**Results for crystals of space group I4/mmm, minimum direct gaps**

For 10 crystals of space group I4/mmm I computed the minimum direct gaps with mBJ in VASP, and the results are collected in the table below. The crystal structures were relaxed beforehand with r2SCAN. The mean atomic mass in the table is not a calculated result but follows directly from the formula.

| crystal | mean atomic mass (u) | minimum direct gap (eV) |
|---|---|---|
| Na5Cl4F | 27.57 | 8.54 |
| Sr2SiO4 | 38.19 | 6.38 |
| Cd2SiO4 | 45.27 | 3.97 |
| KCuO | 39.55 | 2.10 |
| RbCuO | 55.00 | 2.01 |
| InO | 65.41 | 1.90 |
| CsCuO | 70.82 | 1.82 |
| Sr2ZnN2 | 53.73 | 1.64 |
| Cu5Cl4F | 47.85 | 1.49 |
| BaCu2Se2 | 84.47 | 0.99 |

Crystals with a larger minimum direct gap tend to have a lower mean atomic mass, though the trend is not strict. This does not hold for InO and Cu5Cl4F: the minimum direct gap of InO is larger (1.90 eV compared with 1.49 eV), but its mean atomic mass is higher, 65.41 u against 47.85 u. Of all the entries, Na5Cl4F shows the largest minimum direct gap (8.54 eV) and BaCu2Se2 the smallest (0.99 eV).